The following table gives the calculated maximum shift of a host atom and outward shift of the neighbours of 14 magnesium vacancies. The calculations were carried out with SevenNet-0+D3(BJ) in SevenNet 0.13.0.

```
crystal    crystal structure                                                                defect  max. shift of a host atom (Å)  mean outward shift of neighbours (Å)
MgZnO2                  P3m1                            Mg vacancy (site 3 of 3), cell of 35 atoms                          0.524                                   0.3
Mg4HfTiO8             P222_1                            Mg vacancy (site 2 of 3), cell of 27 atoms                          0.402                                   0.2
MgCl2              CdI2 type  Mg vacancy, +1% biaxial strain in the (0001) plane, cell of 71 atoms                          0.187                                   0.2
MgAl2SiO6              P-3m1                                          Mg vacancy, cell of 39 atoms                          0.169                                   0.2
Mg3ZnF8                 Pmmm                            Mg vacancy (site 3 of 3), cell of 35 atoms                          0.177                                   0.2
Mg7ZnO8                 Cmmm                            Mg vacancy (site 3 of 4), cell of 63 atoms                          0.141                                   0.1
Mg5ZnO6                 C2/m                            Mg vacancy (site 2 of 3), cell of 35 atoms                          0.165                                   0.1
Mg2TiO4               spinel                                          Mg vacancy, cell of 27 atoms                          0.142                                   0.1
Mg3ZnO4                Pm-3m                                          Mg vacancy, cell of 31 atoms                          0.115                                   0.1
Mg4ZnO5                 R-3m                            Mg vacancy (site 1 of 2), cell of 39 atoms                          0.107                                   0.1
MgSiO3                   R3c                                          Mg vacancy, cell of 39 atoms                          0.130                                   0.1
MgMnO3                   R-3                                          Mg vacancy, cell of 39 atoms                          0.166                                   0.1
Mg2Pd3O8              P6_3mc                            Mg vacancy (6-fold site), cell of 25 atoms                          1.226                                   0.0
Mg2HgSeS2               P3m1                   Mg vacancy (next to 3 S and 1 Se), cell of 23 atoms                          0.377                                  -0.1
```

The values of the maximum shift of a host atom extend from 0.107 Å, obtained for the Mg vacancy in Mg4ZnO5, up to 1.226 Å, obtained for the Mg vacancy in Mg2Pd3O8. The outward shift of the neighbours and the maximum shift of a host atom do not appear to be related in any clear way for the crystals listed here.